### Effective electron mass and minimum direct gap for a set of crystals of space group R-3m

The table lists the effective electron mass and minimum direct gap of 14 crystals of space group R-3m, calculated with PBEsol in VASP. Unlike the other columns, the mean atomic mass is fixed by the formula.

```
crystal     electron mass (mₑ)  mean atomic mass (u)  minimum direct gap (eV)
KIF2                       2.1                    51                     2.70
HfGeO4                     0.7                    53                     4.47
KHF2                       0.6                    20                     6.92
RbNaI2O8                   0.6                    41                     2.23
ZrSi5N8                    0.5                    25                     1.49
Ga4Br7                     0.5                    76                     1.89
NaYbSe2                    0.5                    88                     2.82
Hf2AgN3                    0.4                    84                     1.92
Sr2PBr                     0.4                    72                     1.50
Li4PCl                     0.3                    16                     0.68
Sc5Al3N8                   0.3                    26                     1.45
Hf5GeN8                    0.3                    77                     0.81
Ba2In2HgO6                 0.2                    73                     0.30
HfGe5N8                    0.2                    47                     0.98
```

KHF2 has the largest minimum direct gap in the table, 6.92 eV, and Ba2In2HgO6 the smallest, 0.30 eV. Broadly, minimum direct gap and effective electron mass rise together, so a larger minimum direct gap usually means a larger effective electron mass. KHF2 goes against this: its minimum direct gap is larger than that of KIF2 (6.92 eV against 2.70 eV), yet its effective electron mass is smaller (0.6 mₑ against 2.1 mₑ).